Comparison of mean nearest-neighbour distance and band gap across crystals of space group P-3m1 that contain oxygen

The table below lists the mean nearest-neighbour distance and band gap of 10 crystals of space group P-3m1 that contain oxygen, as calculated with PBEsol in GPAW.

| crystal | mean nearest-neighbour distance (Å) | band gap (eV) |
|---|---|---|
| Sr3TeO2 | 2.7432 | 0.340 |
| Cs2SiSnO4 | 2.3931 | 0.000 |
| BaSr2Zr3O9 | 2.2305 | 3.234 |
| BaSr2Hf3O9 | 2.2268 | 3.597 |
| Ba3Ru2PbO9 | 2.1571 | 0.000 |
| Ba3CaRu2O9 | 2.1333 | 0.000 |
| Mn2CoO3 | 2.1260 | 0.000 |
| BaSr2Ti3O9 | 2.1205 | 1.815 |
| Mg2ZnO3 | 2.1086 | 3.057 |
| Hf2GeO6 | 2.1015 | 2.145 |

The mean nearest-neighbour distance and the band gap appear to vary independently of each other in this set. Along BaSr2Ti3O9 1.815 eV, BaSr2Zr3O9 3.234 eV, BaSr2Hf3O9 3.597 eV, where one element moves down its group while the rest is kept fixed, the band gap increases steadily. A similar mean nearest-neighbour distance does not guarantee a similar band gap. For Ba3CaRu2O9 and BaSr2Ti3O9, the mean nearest-neighbour distance is 2.1333 Å and 2.1205 Å, but the band gap is 0.000 eV and 1.815 eV. The 4 crystals that contain strontium have a mean band gap of 2.247 eV, whereas the mean for the others is 0.867 eV.